The table holds calculated maximum atomic spin moment and maximum gap near the Fermi level for 9 point defects in crystals that contain oxygen. The method was HSEsol, and the program was VASP 6.6.1. The structures used here come from an earlier relaxation with PBE.

| crystal | crystal structure | defect | max. spin moment of an atom (μB) | max. gap near the Fermi level (eV) |
|---|---|---|---|---|
| MoBr2O2 | – | 12.5% Cl, sheet | 0.62 | 0.77 |
| Ba2ScTaO6 | P4/mmm | H interstitial, cell of 31 atoms | 0.34 | 1.68 |
| LaCrO3 | R-3c | Ni-doped, cell of 30 atoms | 2.82 | 3.13 |
| LaLuSO2 | P3m1 | Sr-doped, +1.5% biaxial strain in the (0001) plane, cell of 35 atoms | 0.23 | 3.14 |
| AlGaO3 | C2/m | 25% Zn | 0.28 | 3.80 |
| MgO | zinc blende | Li-doped, cell of 32 atoms | 0.18 | 4.49 |
| Li6BrClO2 | P4/mmm | Li vacancy (2-fold site), cell of 29 atoms | 0.36 | 5.10 |
| BPO4 | I-4 | Sn-doped, cell of 30 atoms | 0.17 | 5.25 |
| ScPO4 | I4_1/amd | Si-doped, cell of 36 atoms | 0.20 | 5.71 |

As a rule, the maximum gap near the Fermi level is smaller in the crystals whose maximum atomic spin moment is larger. The rule is not strict. The trend fails for the Li vacancy in Li6BrClO2 and Sr-doped LaLuSO2. Their maximum atomic spin moment values are 0.36 μB and 0.23 μB. Their maximum gap near the Fermi level values are 5.10 eV and 3.14 eV. The maximum gap near the Fermi level of the Li vacancy in Li6BrClO2 is larger, although its maximum atomic spin moment is larger. Si-doped ScPO4 has the largest maximum gap near the Fermi level in the table, 5.71 eV. The smallest maximum gap near the Fermi level belongs to MoBr2O2 with 12.5% Cl, with 0.77 eV.